**Computed band gap and formation energy for crystals that contain caesium**

The following table summarizes the band gap and formation energy of 11 crystals that contain caesium, as calculated with VASP at the r2SCAN+D4 level.

```
crystal               band gap (eV)  formation energy (eV/atom)
CsCN (Amm2)                   4.649                      -0.433
Cs2IBr (P4/mmm)               4.489                      -2.049
CsCaIBr2 (Pmma)               4.471                      -2.284
Cs3BiBr6 (Fm-3m)              3.844                      -1.699
Cs3SbBr6 (Fm-3m)              3.157                      -1.627
CsKS (half-Heusler)           2.382                      -1.216
CsKTe (half-Heusler)          2.281                      -1.171
CsKSe (half-Heusler)          2.213                      -1.230
CsSeN (Amm2)                  0.000                       0.163
CsSN (Amm2)                   0.000                      -0.064
CsNO (Amm2)                   0.000                      -0.304
```

On the whole, crystals with a larger band gap are found to have a lower formation energy. A deviation is observed for CsCN compared with Cs3SbBr6. Its band gap is larger (4.649 eV against 3.157 eV), but its formation energy (-0.433 eV/atom) is higher than that of Cs3SbBr6 (-1.627 eV/atom).

A mean band gap of 3.990 eV is obtained for the 4 crystals that contain bromine, and one of 1.646 eV for the remaining crystals. Down the group, the band gap varies without a consistent direction: CsKS 2.382 eV, CsKSe 2.213 eV, CsKTe 2.281 eV.